**Computed mean nearest-neighbour distance and density across crystals of two elements**

Collected here are the mean nearest-neighbour distance and density of 8 crystals of two elements, as obtained from PBEsol calculations in the unnamed code. The mean atomic mass in the table is not a result of the calculations but follows from the formula.

| crystal | mean nearest-neighbour distance (Å) | mean atomic mass (u) | density (g/cm³) |
|---|---|---|---|
| InSn (I-4m2) | 3.0062 | 116.76 | 7.3 |
| RuGe (Pnma) | 2.4847 | 86.85 | 10.0 |
| Li3Sb (P4/mmm) | 2.9305 | 35.65 | 3.3 |
| Bi2Se3 (Pnma) | 2.7972 | 130.97 | 7.9 |
| GaAs (rock salt) | 2.6514 | 72.32 | 6.4 |
| Sb2Se3 (P6_1) | 2.6190 | 96.09 | 5.3 |
| SnP (rock salt) | 2.7574 | 74.84 | 5.9 |
| GdIr3 (Cu3Au type) | 2.8394 | 183.48 | 18.8 |

GdIr3 has the highest density in the table, 18.8 g/cm³, and Li3Sb the lowest density, 3.3 g/cm³. A tendency can be seen for the mean atomic mass to be higher in crystals whose density is higher. Compared with InSn, RuGe has the higher density (10.0 g/cm³ against 7.3 g/cm³). Even so, its mean atomic mass is lower: 86.85 u against 116.76 u. Although its atoms are heavier, InSn is the less dense of the two. The reason is that they take up more room, with a volume per atom of 26.5 Å³ against 14.5 Å³ for RuGe, and density is mean atomic mass divided by volume per atom.